Using the unnamed code at the LDA level, we obtained the maximum gap near the Fermi level, distance to the site's neighbours and change in volume per atom of 8 point defects in crystals that contain phosphorus, as listed below.

\begin{tabular}{lrrrrr}
\hline
crystal & crystal structure & defect & max. gap near the Fermi level (eV) & mean distance to neighbours (Å) & change in volume (\%) \\
\hline
KMgP & Cmme & Ba-doped, −4.5\% biaxial strain in the (110) plane, cell of 24 atoms & 1.5 & 3.476 & 0.24 \\
Al2AsP & P3m1 & Se-doped, cell of 48 atoms & 0.9 & 2.515 & 0.18 \\
Al2Ga2As3P & R3m & Ge-doped, cell of 32 atoms & 0.6 & 2.435 & 0.61 \\
Ga2AsP & R3m & S-doped, cell of 32 atoms & 0.6 & 2.429 & 0.43 \\
Li3PSeS3 & Cm & Cl-doped, cell of 64 atoms & 1.1 & 2.409 & 0.18 \\
GaAlP2 & R3m & 25\% Si & 1.2 & 2.294 & -1.25 \\
AlGa3P4 & P-43m & Si-doped, cell of 32 atoms & 1.3 & 2.266 & -0.80 \\
InPS4 & I-4 & Si-doped, cell of 48 atoms & 2.1 & 2.112 & -0.13 \\
\hline
\end{tabular}

A larger distance to the site's neighbours is, for most entries, accompanied by a larger change in volume per atom. One departure from this trend involves Ba-doped KMgP and Ge-doped Al2Ga2As3P: although the distance to the site's neighbours of Ba-doped KMgP is larger (3.476 Å versus 2.435 Å), its change in volume per atom, 0.24 %, is smaller than that of Ge-doped Al2Ga2As3P, 0.61 %. At 3.476 Å, the distance to the site's neighbours of Ba-doped KMgP is the largest in the table. That of Si-doped InPS4, 2.112 Å, is the smallest.